Calculated defect formation energy and density of states near the Fermi level of zirconium interstitials

This page collects calculated defect formation energy and density of states near the Fermi level for 7 zirconium interstitials. The calculations used r2SCAN as implemented in VASP 6.6.1.

| crystal | crystal structure | defect | defect formation energy (eV) | DOS within 0.4 eV of the Fermi level (states/eV per atom) |
|---|---|---|---|---|
| ZrC | rock salt | Zr interstitial, cell of 55 atoms | 9.504 | 0.2 |
| ZrSi2 | Cmcm | Zr interstitial, cell of 31 atoms | 6.267 | 0.4 |
| Zr2PtIr3Si4 | P-4m2 | Zr interstitial, cell of 31 atoms | 4.649 | 0.4 |
| Zr2InC | P6_3/mmc | Zr interstitial, cell of 33 atoms | 3.852 | 0.4 |
| Zr3N2 | R-3c | Zr interstitial, cell of 31 atoms | 7.225 | 0.5 |
| Zr4O | R-3 | Zr interstitial, cell of 31 atoms | 3.108 | 0.7 |
| Zr2Fe | I4/mcm | Zr interstitial, cell of 25 atoms | 3.602 | 1.0 |

The defect formation energy is highest for the Zr interstitial in ZrC and lowest for the Zr interstitial in Zr4O, with values of 9.504 eV and 3.108 eV. There is a general tendency for the density of states near the Fermi level to be lower in crystals where the defect formation energy is higher. The Zr interstitial in Zr3N2 goes against this tendency. Its defect formation energy is higher than that of the Zr interstitial in Zr2PtIr3Si4 (7.225 eV against 4.649 eV), yet its density of states near the Fermi level is higher (0.5 states/eV per atom against 0.4 states/eV per atom). Only neutral defects are considered. Their energies assume atoms are exchanged with the pure elements.